# Density and lattice parameter b in crystals of space group Fmm2 that contain chlorine

Using VASP and the PBEsol method, we computed the density and lattice parameter b for 13 crystals of space group Fmm2 that contain chlorine, and the table gathers them in one place.

```
crystal	density (g/cm³)	b (Å)
Cs2Ag2Br3Cl3	4.8	10.5947
Cs2Pb2Br5Cl	4.8	11.9066
Na3SbAs2Cl2	3.6	11.9798
Cs2Au2Br3Cl3	5.4	10.9218
Cs2TeBr3Cl3	4.0	10.7209
Cs2SnBr3Cl3	4.1	10.6854
Rb2InAgBr3Cl3	4.1	10.8576
Cs2TeI3Cl3	4.2	11.0702
Cs2In2Br3Cl3	4.0	11.3951
Cs2Ga2Br3Cl3	4.1	10.8589
Cs2PtCl3F3	4.5	10.2091
Cs2AgAuBr5Cl	5.2	11.3918
Cs2AgAuBr3Cl3	5.0	10.5771
```

There is no evident pattern connecting the density with the lattice parameter b among these crystals.